The table lists substitution energy, distance to the site's neighbours and change in volume per atom for 9 carbon-doped crystals. All values were calculated with PET-OMat-S+D3(BJ) in UPET.

| crystal | crystal structure | defect | substitution energy (eV) | mean distance to neighbours (Å) | change in volume (%) |
|---|---|---|---|---|---|
| GaAs | zinc blende | C-doped, cell of 32 atoms | 2.013 | 2.03 | -4.1 |
| Ga2InAs3 | P3m1 | C-doped, cell of 36 atoms | 2.129 | 2.14 | -3.3 |
| Ga3AlAs4 | P3m1 | C-doped, cell of 32 atoms | 2.333 | 2.06 | -3.7 |
| As2S3 | C2/m | C-doped, cell of 30 atoms | 2.476 | 2.36 | -0.2 |
| Ga3As2P | P3m1 | C-doped, cell of 24 atoms | 2.561 | 2.06 | -4.0 |
| SiGe5N8 | Pm | C-doped, cell of 28 atoms | 2.679 | 1.89 | 1.1 |
| Si3Ge3N8 | Cc | C-doped, cell of 28 atoms | 2.822 | 1.85 | 1.0 |
| OsAs2 | Pnnm | C-doped, cell of 24 atoms | 3.809 | 2.33 | -1.4 |
| Mg3N2 | P6_3/mmc | C-doped, cell of 70 atoms | 4.464 | 2.06 | 0.7 |

There is a tendency here. Crystals with a larger change in volume per atom mostly show a higher substitution energy too. Not every crystal fits. C-doped Ga2InAs3 has a larger change in volume per atom than C-doped Ga3As2P (-3.3 % against -4.0 %), but a lower substitution energy (2.129 eV against 2.561 eV). Substitution energy spans from 2.013 eV for C-doped GaAs to 4.464 eV for C-doped Mg3N2. So C-doped Mg3N2 has the highest substitution energy and C-doped GaAs the lowest substitution energy.

The defects are neutral. Their energies are for atoms exchanged with the pure elements.